Here we compare 9 point defects in crystals that contain silicon by their maximum gap near the Fermi level and substitution energy. All values come from calculations with PBE in GPAW.

```
crystal    crystal structure                                                                defect  max. gap near the Fermi level (eV)  substitution energy (eV)
SiGe2                     Pm                                            Ga-doped, cell of 24 atoms                                 0.3                     0.243
Si4SnC5                 P3m1                                            In-doped, cell of 40 atoms                                 0.9                     0.664
TiSiO4                  Cmmm                                            Ta-doped, cell of 24 atoms                                 1.2                     0.762
Si4Ge                   Imma                                            Bi-doped, cell of 30 atoms                                 0.3                     1.544
TiSi3C4                 P3m1                                            Al-doped, cell of 32 atoms                                 0.8                     1.557
ZrSiC2                  P3m1                                            Ga-doped, cell of 36 atoms                                 0.7                     1.798
ZrHfSi2O8              I-4m2                                            Al-doped, cell of 36 atoms                                 4.5                     2.552
SiGeN2O                 P2_1                                            Sb-doped, cell of 30 atoms                                 1.5                     2.931
SiC                 wurtzite  As-doped, +1.5% biaxial strain in the (0001) plane, cell of 36 atoms                                 1.8                     4.112
```

Crystals with a higher substitution energy mostly have a larger maximum gap near the Fermi level as well. The tendency does not hold for Ga-doped ZrSiC2 and Ta-doped TiSiO4. Although Ga-doped ZrSiC2 has a higher substitution energy (1.798 eV against 0.762 eV), its maximum gap near the Fermi level is smaller than that of Ta-doped TiSiO4 (0.7 eV against 1.2 eV). The mean maximum gap near the Fermi level is 2.4 eV among the 3 crystals that contain oxygen, compared with 0.8 eV among the others. The defect energies refer to neutral defects, with atoms exchanged with the pure elements.